**Computed elastic constant C11 and volume per atom in crystals that contain gallium**

Using UPET 0.3.1 with PET-OMat-S, I calculated the elastic constant C11 and volume per atom of 16 crystals that contain gallium, as listed below.

| crystal | structure | C11 (GPa) | volume per atom (Å³) |
|---|---|---|---|
| Al2GaIn2Sb5 | R3m | 75.49 | 32.6 |
| GaTlTe2 | I4/mcm | 29.81 | 32.5 |
| Ga3InSb4 | P-43m | 64.83 | 31.6 |
| Al2Ga3As4P | R3m | 126.47 | 23.1 |
| Hf6Ga2Re | P-62m | 159.05 | 20.1 |
| NbGa12 | Im-3 | 82.54 | 18.0 |
| Ga2NiAu | P3m1 | 91.21 | 15.7 |
| Ga2Mo3 | P4/mbm | 183.98 | 15.4 |
| AlGaMo6 | Pm-3 | 369.25 | 15.3 |
| ScGa3C3 | P-6m2 | 232.45 | 14.3 |
| TiGaRu2 | P4/mmm | 299.57 | 14.2 |
| SrGaCO2 | P4/mmm | 151.32 | 13.4 |
| LaScGaN3 | P3m1 | 167.20 | 13.1 |
| Mn2GaTlCo4 | R-3m | 260.02 | 12.7 |
| GaN | wurtzite | 340.68 | 11.8 |
| MnGa2GeO6 | P-6m2 | 203.58 | 11.5 |

There was a general tendency for a higher elastic constant C11 to go with a smaller volume per atom. One exception was AlGaMo6: its elastic constant C11 was higher than that of MnGa2GeO6 (369.25 GPa against 203.58 GPa), yet its volume per atom was larger (15.3 Å³ against 11.5 Å³). The lowest elastic constant C11 belonged to GaTlTe2 (29.81 GPa) and the highest elastic constant C11 to AlGaMo6 (369.25 GPa).